# Band gap and ionisation energy of films that contain indium

For 9 films that contain indium, the table gives the band gap and ionisation energy, as calculated with optB86b-vdW in VASP. The geometries used here come from a relaxation with PBE.

```
crystal                crystal structure                     film  band gap (eV)  ionisation energy (eV)
Al2InAs3(11-20)                     P3m1                    8.3 Å           1.21                     5.4
InP(110)                     zinc blende                   12.6 Å           0.93                     5.3
Al2InN3(11-20)                      P3m1                    9.8 Å           1.10                     5.4
Ga5In10Sb4As11(11-20)                  –  11 Å, Sb at the surface           0.53                     4.8
InN(11-20)                      wurtzite                    9.0 Å           0.35                     5.5
MgAlInO4(11-20)                      R3m                    8.3 Å           1.74                     5.9
GaIn2As3(11-20)                        –  11 Å, As at the surface           0.58                     5.0
In2Ge2O7(110)                       C2/m                   16.0 Å           1.42                     7.5
In2CdSe4(101)                      I-42m                    5.3 Å           1.24                     5.9
```

Range of the band gap: from 0.35 eV for InN(11-20) to 1.74 eV for MgAlInO4(11-20). Crystals with a larger band gap mostly have a higher ionisation energy as well. This does not hold for InP(110) and InN(11-20). The band gap of InP(110), 0.93 eV, exceeds the 0.35 eV of InN(11-20), but the ionisation energy of InP(110) is lower: 5.3 eV against 5.5 eV.